The table below lists the maximum atomic spin moment and maximum gap near the Fermi level of 18 point defects in crystals that contain oxygen, all calculated with optB88-vdW in SIESTA 5.4.2. We start from structures that had already been relaxed with PBEsol.

| crystal | crystal structure | defect | max. spin moment of an atom (μB) | max. gap near the Fermi level (eV) |
|---|---|---|---|---|
| Si2GeSnO8 | C2 | Sb-doped, cell of 48 atoms | 0.315 | 1.771 |
| MgZnO2 | P-4m2 | Zn vacancy, cell of 31 atoms | 0.324 | 2.259 |
| KBrO4 | I4_1/a | Ba-doped, cell of 24 atoms | 0.350 | 1.834 |
| MgO | rock salt | P-doped, cell of 32 atoms | 0.482 | 3.036 |
| GeO2 | P3_121 | 5.56% N | 0.776 | 1.415 |
| MgZn2O3 | Cm | Cu-doped, cell of 36 atoms | 0.572 | 0.998 |
| Rb2MoO4 | C2/m | V-doped, cell of 28 atoms | 0.344 | 3.921 |
| BaNiO3 | P6_3mc | Ag-doped, cell of 30 atoms | 0.285 | 0.485 |
| BaO2 | I4/mmm | Ba vacancy, cell of 23 atoms | 0.186 | 2.329 |
| ScAlIn2O6 | R3 | In vacancy (site 1 of 2), cell of 39 atoms | 0.523 | 2.297 |
| Y2Si2O7 | C2/m | In-doped, cell of 33 atoms | 0.356 | 4.448 |
| Sc2ZnSiO6 | P2_1/c | Si-on-Zn antisite, cell of 40 atoms | 0.244 | 4.359 |
| WMoO6 | P4mm | Mo vacancy, cell of 31 atoms | 2.085 | 0.637 |
| SiO2 | P1 | F-doped, cell of 24 atoms | 0.655 | 2.689 |
| ScNbGe2O8 | I-4 | Ge vacancy (site 1 of 2), cell of 23 atoms | 0.683 | 2.503 |
| ZrHf3O8 | I-42m | Li interstitial, cell of 25 atoms | 0.192 | 3.518 |
| Ba2Hf7O16 | R-3 | Hf vacancy (6-fold site), cell of 24 atoms | 0.507 | 4.427 |
| YNbO4 | P2/c | Y vacancy, cell of 23 atoms | 0.532 | 2.563 |

No clear connection between the maximum atomic spin moment and the maximum gap near the Fermi level can be read from these values. The maximum gap near the Fermi level is largest for In-doped Y2Si2O7, at 4.448 eV, and smallest for Ag-doped BaNiO3, at 0.485 eV. The crystals Ba-doped KBrO4 and V-doped Rb2MoO4 have nearly the same maximum atomic spin moment, 0.350 μB and 0.344 μB, yet their maximum gap near the Fermi level differs clearly: 1.834 eV against 3.921 eV.